Calculations with PBE in VASP give the density, volume per atom, band gap and maximum atomic spin moment for the 7 crystals of space group C2/c in the table below.

```
crystal  density (g/cm³)  volume per atom (Å³)  band gap (eV)  max. spin moment of an atom (μB)
Ni3Pt              12.59                  12.2          0.000                               0.7
CdCoO3              6.32                  11.5          0.000                               0.9
KCrS2               2.50                  25.7          0.207                               1.5
MgRuO3              4.90                  11.7          0.000                               1.7
KMnS2               2.64                  24.9          0.194                               1.7
Fe4B3               7.10                   8.5          0.000                               1.9
CsFeTe2             4.64                  39.7          0.326                               3.0
```

Crystals with a larger volume per atom mostly have a larger band gap as well.